## Crystals that contain titanium: calculated density and volume per atom

For 11 crystals that contain titanium, the density and volume per atom were calculated with r2SCAN in the unnamed plane-wave code. The results are given in the following table. The values of mean atomic mass were taken from the formulas and are not outputs of the calculations.

```
crystal,structure,density (g/cm³),volume per atom (Å³),mean atomic mass (u)
Ti2PtMo,Heusler,10.48,15.3,97
TiWGeC,R3m,9.76,13.5,79
Ti2AlPt,P4/mmm,8.33,15.8,79
HfTiV2Zn12,I4/mmm,8.02,14.4,70
Hf3Ti3N8,Imm2,7.78,12.1,57
HfTi3N2,Amm2,7.42,13.1,58
TiMoN,C2,7.28,12.0,53
Ti3Ga,Cu3Au type,5.51,16.1,53
TiFeO3,R-3,4.91,10.3,30
Ti8C5,R-3m,4.58,12.4,34
Ti2CN,P-6m2,4.38,11.5,30
```

The data indicate that density and mean atomic mass tend to increase together. A higher density is mostly accompanied by a higher mean atomic mass. This does not hold for Hf3Ti3N8 and HfTi3N2. The density is 7.78 g/cm³ for Hf3Ti3N8 and 7.42 g/cm³ for HfTi3N2, whereas the mean atomic mass is 57 u for Hf3Ti3N8 and 58 u for HfTi3N2, so that the mean atomic mass of Hf3Ti3N8 is lower.

Although the atoms of HfTi3N2 are heavier, its density is lower than that of Hf3Ti3N8. This follows from the larger volume per atom: 13.1 Å³ for HfTi3N2 and 12.1 Å³ for Hf3Ti3N8. The density ranges from 4.38 g/cm³ for Ti2CN to 10.48 g/cm³ for Ti2PtMo.